For 10 crystals of space group R3m, the band gaps were calculated with LDA in Quantum ESPRESSO. The values are given below. The crystal structures had been relaxed beforehand with r2SCAN+D3(BJ). Values of mean atomic mass follow directly from the chemical formula.

| crystal | mean atomic mass (u) | band gap (eV) |
|---|---|---|
| NaGaTeSe | 74.82 | 0.0 |
| GaInTeSe | 97.78 | 0.3 |
| WS2 | 82.65 | 1.0 |
| ZnIn2S4 | 60.47 | 0.2 |
| Bi4Te3O3 | 126.67 | 0.4 |
| GaAuIN | 101.90 | 0.0 |
| NbS2 | 52.34 | 0.0 |
| ScAuIN | 95.71 | 0.0 |
| TaSeS | 97.33 | 0.0 |
| MoS2 | 53.36 | 0.8 |

Sorting by the mean atomic mass gives no clear ordering of the band gap. Similar mean atomic mass, different band gap: NbS2 has 52.34 u and 0.0 eV, MoS2 has 53.36 u and 0.8 eV.

It is not shown by these calculations that all of the crystals can be made. Some exist only on paper.